We report here the transverse speed of sound, elastic constant C33, entropy at 298 K and density of 6 crystals that contain carbon, as calculated at the PET-OMAD-S level in UPET.

```json
[
  {"crystal": "ZrHf2C2N (I4mm)", "transverse speed of sound (km/s)": 3.8, "C33 (GPa)": 529, "entropy at 298 K (J/(K·mol of atoms))": 20.0, "density (g/cm³)": 11.124},
  {"crystal": "Zr2TaC2N (P-3m1)", "transverse speed of sound (km/s)": 4.1, "C33 (GPa)": 421, "entropy at 298 K (J/(K·mol of atoms))": 18.4, "density (g/cm³)": 9.448},
  {"crystal": "TiNbC2 (P4/mmm)", "transverse speed of sound (km/s)": 4.9, "C33 (GPa)": 564, "entropy at 298 K (J/(K·mol of atoms))": 15.3, "density (g/cm³)": 6.522},
  {"crystal": "SiGe2C (P-4m2)", "transverse speed of sound (km/s)": 3.7, "C33 (GPa)": 187, "entropy at 298 K (J/(K·mol of atoms))": 21.1, "density (g/cm³)": 4.729},
  {"crystal": "ZnCO3 (R-3c)", "transverse speed of sound (km/s)": 3.6, "C33 (GPa)": 163, "entropy at 298 K (J/(K·mol of atoms))": 16.3, "density (g/cm³)": 4.462},
  {"crystal": "CO2 (P4_32_12)", "transverse speed of sound (km/s)": 6.6, "C33 (GPa)": 212, "entropy at 298 K (J/(K·mol of atoms))": 7.8, "density (g/cm³)": 3.236}
]
```

Crystals with a higher density generally have a higher elastic constant C33 as well. The comparison of ZrHf2C2N with TiNbC2 runs counter to this trend. Although ZrHf2C2N has the higher density of the two (11.124 g/cm³ against 6.522 g/cm³), its elastic constant C33 is lower (529 GPa against 564 GPa). ZrHf2C2N shows the highest density (11.124 g/cm³) and CO2 the lowest (3.236 g/cm³).